Here we give calculated formation energy and lattice parameter a for 9 crystals of space group P4/mmm. All values come from RPBE runs in GPAW 26.7.0.

\begin{tabular}{lrr}
\hline
crystal & formation energy (eV/atom) & a (Å) \\
\hline
FeSn2 & 0.1551 & 3.22 \\
Al2Cu & -0.0207 & 4.16 \\
FeSi2 & -0.2991 & 2.73 \\
HfRuN2 & -0.3795 & 3.16 \\
NbVC2 & -0.4872 & 3.09 \\
TiVC2 & -0.6498 & 3.03 \\
Al2NiRh & -0.8176 & 2.99 \\
HfTiN2 & -1.4705 & 3.15 \\
ZrHfN2 & -1.5378 & 3.25 \\
\hline
\end{tabular}

In this set, the formation energy is highest for FeSn2 (0.1551 eV/atom) and lowest for ZrHfN2 (−1.5378 eV/atom). For these crystals, knowing the formation energy says little about the lattice parameter a. The 3 crystals that contain nitrogen have a mean formation energy of −1.1293 eV/atom, the others −0.3532 eV/atom.